## Calculated volume per atom, formation energy, band gap and effective electron mass for crystals of three elements

The volume per atom, formation energy, band gap and effective electron mass in the following table were computed in VASP with r2SCAN, for 13 crystals of three elements.

| crystal | volume per atom (Å³) | formation energy (eV/atom) | band gap (eV) | electron mass (mₑ) |
|---|---|---|---|---|
| K3AuGe4 (Pmmn) | 30.32 | -0.3155 | 0.97 | 0.577 |
| Al4Sb3As (P-43m) | 27.78 | -0.3243 | 1.13 | 0.184 |
| ZnGeN2 (Pna2_1) | 11.39 | -0.3708 | 2.30 | 0.195 |
| SrZn2N2 (P-3m1) | 13.49 | -0.4578 | 0.94 | 0.126 |
| Mg4TeS3 (Cm) | 25.04 | -1.4607 | 2.49 | 0.284 |
| GaBiO3 (cubic perovskite) | 11.51 | -1.5169 | 1.77 | 0.217 |
| SnSiO4 (P4_122) | 22.05 | -2.1438 | 3.37 | 0.575 |
| AlInO3 (R-3c) | 9.92 | -2.5286 | 2.77 | 0.309 |
| HfGeO4 (P321) | 21.34 | -2.6056 | 4.53 | 0.623 |
| Sr2SnO4 (Cmce) | 14.95 | -2.6756 | 3.62 | 0.394 |
| Y3VO6 (P-62m) | 16.95 | -3.3940 | 0.72 | 0.520 |
| Y2Zr2O7 (Fd-3m) | 13.15 | -3.8427 | 3.38 | 0.754 |
| LaScO3 (R-3c) | 13.36 | -3.8626 | 4.63 | 1.204 |

The smallest effective electron mass belongs to SrZn2N2, at 0.126 mₑ. The largest belongs to LaScO3, at 1.204 mₑ. Crystals with a larger effective electron mass mostly have a lower formation energy. This does not hold for K3AuGe4 and GaBiO3. Although K3AuGe4 has a larger effective electron mass, 0.577 mₑ against 0.217 mₑ, its formation energy of -0.3155 eV/atom is higher than the -1.5169 eV/atom of GaBiO3. With effective electron masses of 0.577 mₑ and 0.575 mₑ, K3AuGe4 and SnSiO4 hardly differ in this respect. In formation energy, though, they are clearly apart: -0.3155 eV/atom for K3AuGe4 and -2.1438 eV/atom for SnSiO4. For the 8 crystals that contain oxygen, the average effective electron mass is 0.575 mₑ. For all the others it is 0.273 mₑ.